Values of minimum direct gap, maximum zone-centre phonon frequency without LO shift, minimum optical phonon frequency and density for 11 crystals of three elements. They were calculated in the unnamed code with r2SCAN.

| crystal | minimum direct gap (eV) | max. phonon at Γ, no LO shift (cm⁻¹) | min. optical phonon at Γ (cm⁻¹) | density (g/cm³) |
|---|---|---|---|---|
| Na2CO3 (C2/m) | 4.88 | 1458 | -57.90 | 2.6 |
| AlGaO3 (R-3c) | 3.84 | 732 | -175.93 | 5.2 |
| KBiS2 (R-3m) | 2.10 | 254 | 61.10 | 4.8 |
| CdSnO3 (R-3) | 1.90 | 623 | 108.70 | 7.1 |
| YGa2N3 (P-3m1) | 1.82 | 637 | -135.83 | 6.7 |
| Al3AsP2 (P-4m2) | 1.82 | 473 | 77.29 | 2.8 |
| Zn5CdTe6 (P31m) | 1.65 | 182 | 39.31 | 5.6 |
| FeRuS4 (P2/m) | 1.51 | 463 | 184.16 | 5.4 |
| GaIn3P4 (Pmm2) | 1.18 | 353 | 65.61 | 4.6 |
| CuAgCl2 (P3m1) | 0.62 | 260 | 16.95 | 4.5 |
| In3As2P (Imm2) | 0.37 | 310 | 55.85 | 5.3 |

The density does not follow the minimum optical phonon frequency in any clear way in these data. For density, the top value is 7.1 g/cm³, for CdSnO3. The bottom value is 2.6 g/cm³, for Na2CO3. Negative frequencies in the table are imaginary frequencies. Where one appears, the structure is not stable in this form.